# Calculated mean nearest-neighbour distance and density of states near the Fermi level for films with (001) faces that contain nitrogen

Entries: 6 films with (001) faces that contain nitrogen. Columns: mean nearest-neighbour distance and density of states near the Fermi level, as calculated with LDA in VASP.

\begin{tabular}{lrrrr}
\hline
crystal & crystal structure & film & mean nearest-neighbour distance (Å) & DOS within 0.2 eV of the Fermi level (states/eV per atom) \\
\hline
GdN(001) & – & 12 Å, Gd at the surface & 2.353 & 0.03 \\
TiN(001) & rock salt & 10.4 Å & 2.044 & 0.41 \\
ThN(001) & rock salt & 12.8 Å & 2.481 & 0.43 \\
HfN(001) & rock salt & 9.0 Å & 2.171 & 0.43 \\
Ti2NbN3(001) & I4/mmm & 19.2 Å & 2.074 & 0.43 \\
TaNb2CN2(001) & Immm & 14.0 Å & 2.136 & 0.45 \\
\hline
\end{tabular}

The density of states near the Fermi level ranges from 0.03 states/eV per atom for GdN(001) to 0.45 states/eV per atom for TaNb2CN2(001). In this set, the mean nearest-neighbour distance does not follow the density of states near the Fermi level in any clear way.